For 17 films that contain silicon, the surface energy and mean nearest-neighbour distance were calculated with r2SCAN using VASP, and the results are collected in the table below.

| crystal | crystal structure | film | surface energy (J/m²) | mean nearest-neighbour distance (Å) |
|---|---|---|---|---|
| NiPdSi2(100) | P2_1 | 9.0 Å | 0.8 | 2.3471 |
| HfNi2Si2(100) | I4/mmm | 5.6 Å | 2.4 | 2.3243 |
| SrAlSi(11-20) | P-6m2 | 4.2 Å | 1.0 | 2.6840 |
| Si2GeSnC2(11-20) | P3m1 | 5.2 Å | 1.0 | 1.9506 |
| W3MoSi8(010) | Cmmm | 11.7 Å | 2.6 | 2.5436 |
| NiSi(110) | P2_13 | 9.5 Å | 1.1 | 2.2938 |
| GaSiO3(11-20) | P-31m | 7.0 Å | 1.3 | 1.7475 |
| Mo2SiC(100) | Pmn2_1 | 4.5 Å | 2.7 | 2.1206 |
| TiPtSi2(100) | Pmn2_1 | 8.0 Å | 1.1 | 2.4964 |
| ZnSiN2(100) | Pna2_1 | 5.2 Å | 1.9 | 1.7143 |
| RuMoSi(110) | half-Heusler | 6.1 Å | 2.6 | 2.4278 |
| WSiC2(11-20) | R3m | 4.6 Å | 2.1 | 1.8662 |
| Si3GeC2(100) | I-4m2 | 6.5 Å | 1.4 | 1.9307 |
| NbSiC2(11-20) | R3m | 4.8 Å | 1.9 | 1.8868 |
| NiRuSi2(100) | P2_1 | 13.8 Å | 2.0 | 2.3570 |
| MgSiN2(11-20) | R-3m | 8.5 Å | 2.2 | 1.8390 |
| PtIrSi2(100) | Pmn2_1 | 7.1 Å | 2.1 | 2.3374 |

No clear trend links the mean nearest-neighbour distance to the surface energy across this set. Averaged over the 3 crystals that contain molybdenum, the surface energy is 2.6 J/m². The remaining crystals average 1.6 J/m². At 2.7 J/m², the surface energy of Mo2SiC(100) is the highest in the set. At the other end, NiPdSi2(100) has a surface energy of 0.8 J/m².